### Point defects in crystals that contain aluminium: distance to the site's neighbours, maximum gap near the Fermi level and change in volume per atom

Using the unnamed code with PBEsol, we calculated the distance to the site's neighbours, maximum gap near the Fermi level and change in volume per atom of 12 point defects in crystals that contain aluminium. The table summarises these values.

\begin{tabular}{lrrrrr}
\hline
crystal & crystal structure & defect & mean distance to neighbours (Å) & max. gap near the Fermi level (eV) & change in volume (\%) \\
\hline
AlGa2Sb3 & C222\_1 & 6.25\% Mg & 2.748 & 0.45 & 0.5 \\
AlAgS2 & P3m1 & Sc-doped, cell of 36 atoms & 2.552 & 1.68 & 1.3 \\
AlGa2In3P6 & C2 & Sn-doped, cell of 36 atoms & 2.549 & 1.04 & 0.7 \\
Al4Bi2O9 & Pbam & P-doped, cell of 30 atoms & 2.432 & 1.20 & 4.0 \\
Al3Ga2As5 & R3m & Si-doped, cell of 30 atoms & 2.408 & 0.56 & 0.2 \\
ZnAlNO & Pmc2\_1 & As-doped, cell of 32 atoms & 2.320 & 0.64 & 4.9 \\
Al2Ga4P5N & C2 & 8.33\% Ge & 2.279 & 0.46 & 0.4 \\
ZnAl2O4 & spinel & P-doped, cell of 28 atoms & 2.265 & 1.60 & 5.5 \\
Sc2AlInO6 & R3 & Ti-doped, cell of 40 atoms & 2.069 & 3.74 & -0.4 \\
GaAlN2 & P3m1 & Sc-doped, cell of 48 atoms & 2.037 & 2.64 & 1.3 \\
AlInO3 & P6\_3/mmc & Ga-doped, cell of 40 atoms & 1.937 & 2.17 & 0.7 \\
Al2O3 & R-3c & Co-doped, cell of 70 atoms & 1.920 & 2.76 & -0.1 \\
\hline
\end{tabular}

For the distance to the site's neighbours, the two extremes are AlGa2Sb3 with 6.25% Mg, at 2.748 Å, and Co-doped Al2O3, at 1.920 Å. Crystals with a larger maximum gap near the Fermi level mostly have a smaller distance to the site's neighbours, although this is a tendency rather than a strict rule. Compare Sc-doped AlAgS2 with Al2Ga4P5N with 8.33% Ge. Although the maximum gap near the Fermi level of Sc-doped AlAgS2 (1.68 eV) is larger than that of Al2Ga4P5N with 8.33% Ge (0.46 eV), the distance to the site's neighbours of Sc-doped AlAgS2 (2.552 Å) is larger than that of Al2Ga4P5N with 8.33% Ge (2.279 Å). If we separate out the 6 crystals that contain oxygen, their distance to the site's neighbours averages 2.157 Å. For the rest, the average is 2.429 Å.